Calculated density, minimum optical phonon frequency and maximum zone-centre phonon frequency without LO shift, crystals that contain germanium

Below are density, minimum optical phonon frequency and maximum zone-centre phonon frequency without LO shift for 6 crystals that contain germanium. All numbers come from our own SevenNet-0 calculations in SevenNet.

```
crystal	structure	density (g/cm³)	min. optical phonon at Γ (cm⁻¹)	max. phonon at Γ, no LO shift (cm⁻¹)
FeCo2Ge	Heusler	8.68	71.75	213.7
GeBiSbS4	I-4m2	5.09	-172.15	214.1
ScVGe4	F222	6.47	67.64	275.1
Sc2SiGe	Amm2	4.22	70.01	300.1
Si5Ge	P2/m	2.82	88.80	404.3
PtGeF6	R-3m	4.54	-142.30	592.1
```

We see a general tendency for a higher maximum zone-centre phonon frequency without LO shift to go with a lower density. Not every pair follows the pattern. For ScVGe4 and GeBiSbS4, the maximum zone-centre phonon frequencies without LO shift are 275.1 cm⁻¹ and 214.1 cm⁻¹, so ScVGe4 has the higher maximum zone-centre phonon frequency without LO shift, yet the densities are 6.47 g/cm³ and 5.09 g/cm³, and the density of ScVGe4 is the higher one. A close match in maximum zone-centre phonon frequency without LO shift (213.7 cm⁻¹ for FeCo2Ge, 214.1 cm⁻¹ for GeBiSbS4) goes with a clear difference in density (8.68 g/cm³ against 5.09 g/cm³). Among these crystals, FeCo2Ge shows the highest density (8.68 g/cm³), while Si5Ge shows the lowest (2.82 g/cm³). The table lists imaginary frequencies as negative numbers. Where one appears, the structure is not stable in this form.